### Computed values for crystals of space group R3m: band gaps

Below, the band gaps of 11 crystals of space group R3m are shown. These values were obtained from RPBE calculations in VASP. Relaxation of the structures was done beforehand, with PBE. The mean atomic mass is fixed by the formula. It is not obtained from the calculations.

```
crystal,band gap (eV),mean atomic mass (u)
ZrHf2N2,0.000,95.24
GeSn2C,0.000,80.52
ZrNbSiB,0.000,55.76
CrCd2FePt2,0.000,120.47
AlCuS2,0.000,38.66
YSc3AlN5,0.173,32.08
CuBS2,0.212,34.62
YSc2Al2N5,0.406,30.28
YSc2Ga2N5,0.929,38.83
YSc2In2N5,1.297,47.85
SiC,1.738,20.05
```

When the crystals are compared, a higher mean atomic mass is usually matched by a smaller band gap. Against this tendency, the band gap of YSc2In2N5 (1.297 eV) is larger than that of YSc3AlN5 (0.173 eV), although YSc2In2N5 has a higher mean atomic mass (47.85 u against 32.08 u).

Compare AlCuS2 and YSc2Ga2N5. Their mean atomic mass is close (38.66 u, 38.83 u). Their band gap clearly differs (0.000 eV, 0.929 eV). Consider YSc2Al2N5 0.406 eV, YSc2Ga2N5 0.929 eV, YSc2In2N5 1.297 eV. One element is replaced by the next one down its group. The band gap rises every time.